### Calculated elastic constant C13 and shear modulus for crystals of space group R-3m

For 12 crystals of space group R-3m the calculated elastic constant C13 and shear modulus are given below. The calculations used PET-OMAD-S and were run in UPET 0.3.1. The mean atomic mass needs no calculation, since it follows from the formula of each crystal.

| crystal | C13 (GPa) | shear modulus (GPa) | mean atomic mass (u) |
|---|---|---|---|
| Ti4MoN5 | 227.3 | 136.83 | 36 |
| Zr3Hf2C5 | 144.6 | 149.33 | 69 |
| Nb3Ru2N5 | 197.1 | 120.38 | 55 |
| NaInO2 | 39.5 | 56.93 | 42 |
| Ti3SiS8 | 26.6 | 31.34 | 36 |
| LiYS2 | 25.1 | 31.04 | 40 |
| LuTlSe2 | 30.1 | 19.15 | 134 |
| TaCu | 121.2 | 36.70 | 122 |
| Ba2CuClO2 | 30.6 | 13.50 | 68 |
| YSc6N7 | 88.9 | 157.29 | 33 |
| Ge4SeS3 | 55.4 | 36.50 | 58 |
| In4Se3 | 42.4 | 17.16 | 99 |

Ti4MoN5 has the highest elastic constant C13 here, at 227.3 GPa, and LiYS2 the lowest, at 25.1 GPa. Crystals with a higher elastic constant C13 tend to have a higher shear modulus as well, though not in every case. Compare Nb3Ru2N5 and YSc6N7: elastic constant C13 197.1 GPa and 88.9 GPa, shear modulus 120.38 GPa and 157.29 GPa. Here the crystal with the higher elastic constant C13 has the lower shear modulus, against the trend. The 3 crystals that contain nitrogen have a mean elastic constant C13 of 171.1 GPa, the others one of 57.3 GPa.